### Results on distance to the site's neighbours, maximum gap near the Fermi level and substitution energy for point defects in crystals that contain titanium

This report covers 7 point defects in crystals that contain titanium. Their distance to the site's neighbours, maximum gap near the Fermi level and substitution energy were obtained from PBEsol calculations carried out in the unnamed plane-wave code and are given in the following table.

\begin{tabular}{lrrrrr}
\hline
crystal & crystal structure & defect & mean distance to neighbours (Å) & max. gap near the Fermi level (eV) & substitution energy (eV) \\
\hline
TiZnO3 & R3c & Cd-doped, cell of 40 atoms & 2.282 & 2.866 & 0.9 \\
SrTiO3 & I4/mcm & F-doped, cell of 40 atoms & 2.105 & 2.089 & -0.5 \\
Ba4Ti2PtO10 & Cmce & K-doped, cell of 34 atoms & 2.896 & 2.091 & 3.6 \\
Ti3PbO7 & P2\_1/m & Ge-doped, cell of 44 atoms & 2.298 & 1.576 & 0.4 \\
ZrTiO4 & C2/m & V-doped, cell of 36 atoms & 1.914 & 2.492 & 2.4 \\
ZrHf2TiO8 & P-42m & La-doped, cell of 48 atoms & 2.414 & 3.323 & 2.9 \\
BaTiO3 & R3m & Br-doped, cell of 35 atoms & 2.463 & 1.916 & 4.6 \\
\hline
\end{tabular}

- Of the crystals in the table, K-doped Ba4Ti2PtO10 has the largest distance to the site's neighbours, at 2.896 Å, and V-doped ZrTiO4 the smallest, at 1.914 Å.
- On the whole, substitution energy and distance to the site's neighbours move in the same direction across the table, although individual crystals depart from this.
- V-doped ZrTiO4 and Ge-doped Ti3PbO7 form an exception: the higher substitution energy belongs to V-doped ZrTiO4 (2.4 eV, compared with 0.4 eV), whereas its distance to the site's neighbours (1.914 Å) is smaller than that of Ge-doped Ti3PbO7 (2.298 Å).

Each defect is taken to be neutral, and its energy refers to exchange of atoms with the pure elements.